# A table of crystals that contain cobalt with densities of states near the Fermi level

We ran WC in FLEUR MaX-R8.1 on 10 crystals that contain cobalt. What came out is the densities of states near the Fermi level you see in the table. Before these runs, the structures had already been relaxed, using PBEsol. The mean atomic mass isn't a calculated result. It follows straight from the formula.

```
crystal              mean atomic mass (u)  DOS within 0.2 eV of the Fermi level (states/eV per atom)
Al4Co (I4/m)                        33.37                                                       0.46
BeCo2Si (Heusler)                   38.74                                                       0.39
ScCo2Si2 (I4/mmm)                   43.80                                                       0.50
AlCoCu (Imma)                       49.82                                                       0.57
Ti3Co3Si2Ge (P-62m)                 49.91                                                       0.74
CoNi2AuSi4 (Pm)                     60.70                                                       0.29
NbCo3Cu3Os (P-4m2)                  81.32                                                       1.11
CoNiCu3Pt (P4mm)                    83.89                                                       1.03
Co3Ni3W2 (Amm2)                     90.07                                                       0.78
MnCoTe2 (Pmma)                      92.27                                                       0.86
```

The density of states near the Fermi level runs from 0.29 states/eV per atom for CoNi2AuSi4 up to 1.11 states/eV per atom for NbCo3Cu3Os. Put the mean atomic mass next to the density of states near the Fermi level. Mostly, when one goes up, so does the other. But look at CoNi2AuSi4 and ScCo2Si2. CoNi2AuSi4 has the higher mean atomic mass, 60.70 u against 43.80 u. Yet its density of states near the Fermi level is lower: 0.29 states/eV per atom against 0.50 states/eV per atom.